The table lists the effective hole mass and band gap of 8 single layers. All values were calculated with LDA in GPAW with local orbitals. The crystal structures had been relaxed beforehand with a different method, PBE+D3(BJ).

| crystal | hole mass (mₑ) | band gap (eV) |
|---|---|---|
| Mo2TeSeS2 | 1.2 | 1.3 |
| W3MoSe2S6 | 0.5 | 1.7 |
| MoSe2 | 0.6 | 1.5 |
| PtSnS4 | 0.5 | 1.2 |
| HfS2 | 0.2 | 1.0 |
| Bi2Te3 | 0.6 | 1.0 |
| WSeS | 0.5 | 1.8 |
| GaInSe2 | 3.6 | 1.4 |

5 crystals in the table contain selenium. Their mean band gap is 1.5 eV. The mean for the other crystals is 1.1 eV. No clear link between the effective hole mass and the band gap appears in this table.